Table of minimum direct gaps for crystals that contain zirconium

The table lists the minimum direct gaps of 10 crystals that contain zirconium, calculated with AM05 in VASP. Before these calculations, the crystal structures were relaxed with r2SCAN. The mean atomic mass came from the formula, not from the calculations.

| crystal | structure | mean atomic mass (u) | minimum direct gap (eV) |
|---|---|---|---|
| BaCaZr2O6 | P4/mmm | 45.59 | 3.49 |
| ZrSnPb2O6 | P4mm | 72.03 | 2.63 |
| CaZr2PbO6 | P4/mmm | 52.57 | 2.90 |
| ZrO2 | C2/m | 41.07 | 4.60 |
| ZrTiPb2O6 | Pmm2 | 64.95 | 2.31 |
| Zr2TiPb3O9 | Amm2 | 66.39 | 2.86 |
| ZrO2 | P4_2/nmc | 41.07 | 4.10 |
| Sr2ZrSnO6 | P4/mmm | 48.12 | 2.99 |
| ZrHf2SnSe8 | I-42m | 99.89 | 0.71 |
| ZrHf2SnO8 | I-42m | 57.91 | 3.85 |

The smallest minimum direct gap in the table belonged to ZrHf2SnSe8 (0.71 eV), the largest to ZrO2 (C2/m) (4.60 eV). A larger minimum direct gap tended to go with a lower mean atomic mass. One exception was ZrHf2SnO8: its minimum direct gap was larger than that of Sr2ZrSnO6 (3.85 eV against 2.99 eV), yet its mean atomic mass was higher (57.91 u against 48.12 u).